For 7 crystals that contain copper, the table gives the transverse speed of sound, elastic constant C11 and density as calculated in MACE at the MACE-MPA-0 level.

| crystal | transverse speed of sound (km/s) | C11 (GPa) | density (g/cm³) |
|---|---|---|---|
| InCuPt (half-Heusler) | 0.92 | 111.23 | 11.3 |
| CuRu2Sn (Heusler) | 2.57 | 231.62 | 10.6 |
| CuRu (P3m1) | 2.82 | 343.16 | 10.4 |
| InCuSi2O6 (R3) | 3.57 | 358.90 | 5.4 |
| GaTlCu2S4 (I-42m) | 2.12 | 84.18 | 5.2 |
| Ga3CuAs2Se2 (P-4m2) | 2.35 | 108.47 | 5.2 |
| Al3CuP2S2 (P-4m2) | 3.45 | 147.89 | 2.8 |

Compared pair by pair, the crystal whose elastic constant C11 is higher usually has the higher transverse speed of sound too. InCuPt and GaTlCu2S4 run counter to this tendency. The elastic constant C11 of InCuPt (111.23 GPa) exceeds that of GaTlCu2S4 (84.18 GPa), whereas the transverse speed of sound of InCuPt (0.92 km/s) is lower than that of GaTlCu2S4 (2.12 km/s). Of all entries, InCuSi2O6 has the highest elastic constant C11 (358.90 GPa) and GaTlCu2S4 the lowest elastic constant C11 (84.18 GPa).